### Calculated values of substitution energy, gap between filled and empty levels, distance to the site's neighbours and change in volume per atom for nitrogen-doped crystals

This table collects our r2SCAN results for the substitution energy, gap between filled and empty levels, distance to the site's neighbours and change in volume per atom of 10 nitrogen-doped crystals. We run all calculations in VASP.

```
crystal   crystal structure                     defect  substitution energy (eV)  gap between filled and empty levels (eV)  mean distance to neighbours (Å)  change in volume (%)
SiC                    P3m1  N-doped, cell of 40 atoms                      0.01                                      0.00                            1.920                 -0.54
SrCaO2                 R-3m  N-doped, cell of 28 atoms                      5.60                                      1.11                            2.546                  0.90
GaIn7As8               Pmm2  N-doped, cell of 32 atoms                      1.93                                      0.00                            2.186                 -3.57
PtS                P4_2/mmc  N-doped, cell of 32 atoms                      3.29                                      0.00                            2.126                 -2.46
BaWO4                I4_1/a  N-doped, cell of 24 atoms                      5.16                                      1.12                            1.861                  0.72
HfO2               P4_2/nmc  N-doped, cell of 24 atoms                      5.70                                      0.98                            2.076                  0.83
Al6O                   R-3m  N-doped, cell of 28 atoms                      3.47                                      0.00                            1.784                  0.50
CsO                    Immm  N-doped, cell of 32 atoms                      2.82                                      1.06                            1.374                  0.77
ZnS                wurtzite  N-doped, cell of 36 atoms                      3.45                                      0.00                            1.962                 -2.85
YClO                 P4/nmm  N-doped, cell of 24 atoms                      5.92                                      1.12                            2.292                  0.76
```

In most cases, a larger gap between filled and empty levels goes with a higher substitution energy. N-doped CsO and N-doped Al6O go against this tendency. The gap between filled and empty levels of N-doped CsO is larger (1.06 eV against 0.00 eV), yet its substitution energy is lower (2.82 eV against 3.47 eV). For the remaining crystals the mean substitution energy is 2.17 eV, while for the 6 that contain oxygen it is 4.78 eV.

Defect energies refer to neutral defects, with atoms exchanged with the pure elements.